### Computed change in volume per atom, distance to the site's neighbours and density of states near the Fermi level for point defects in crystals that contain carbon

Below are 10 point defects in crystals that contain carbon with their change in volume per atom, distance to the site's neighbours and density of states near the Fermi level, each calculated with PBEsol using GPAW 26.7.0.

| crystal | crystal structure | defect | change in volume (%) | mean distance to neighbours (Å) | DOS within 0.4 eV of the Fermi level (states/eV per atom) |
|---|---|---|---|---|---|
| Si3Ge2C | Imm2 | 25% P | -2.5 | 2.32 | 0.152 |
| ZrC | rock salt | Ti-doped, cell of 32 atoms | -1.2 | 2.27 | 0.158 |
| Ta2C | CdI2 type | V-doped, cell of 27 atoms | -1.0 | 2.10 | 0.305 |
| HfTiNbC3 | P3m1 | 16.7% N | -0.8 | 2.26 | 0.274 |
| Nb4AlC3 | P6_3/mmc | 16.7% Ga | -0.1 | 2.99 | 0.290 |
| TaMoC2 | P-6m2 | 25% Nb | -0.1 | 2.26 | 0.491 |
| Ti5TaSi2C4 | P3m1 | 25% Ga | 1.0 | 2.93 | 0.306 |
| TaNbC | P3m1 | 11.1% Pb | 1.5 | 2.50 | 0.377 |
| Re2C | P6_3/mmc | 25% Ag | 4.9 | 2.36 | 0.515 |
| TiTaNbC3 | P3m1 | 16.7% P | 7.6 | 2.56 | 0.374 |

Crystals with a higher density of states near the Fermi level tend to have a larger change in volume per atom as well, though not in every case. One exception involves TaMoC2 with 25% Nb and TiTaNbC3 with 16.7% P. The density of states near the Fermi level of TaMoC2 with 25% Nb (0.491 states/eV per atom) exceeds that of TiTaNbC3 with 16.7% P (0.374 states/eV per atom), while its change in volume per atom (-0.1 %) is smaller than that of TiTaNbC3 with 16.7% P (7.6 %). The table places TiTaNbC3 with 16.7% P at the top in change in volume per atom with 7.6 % and Si3Ge2C with 25% P at the bottom with -2.5 %.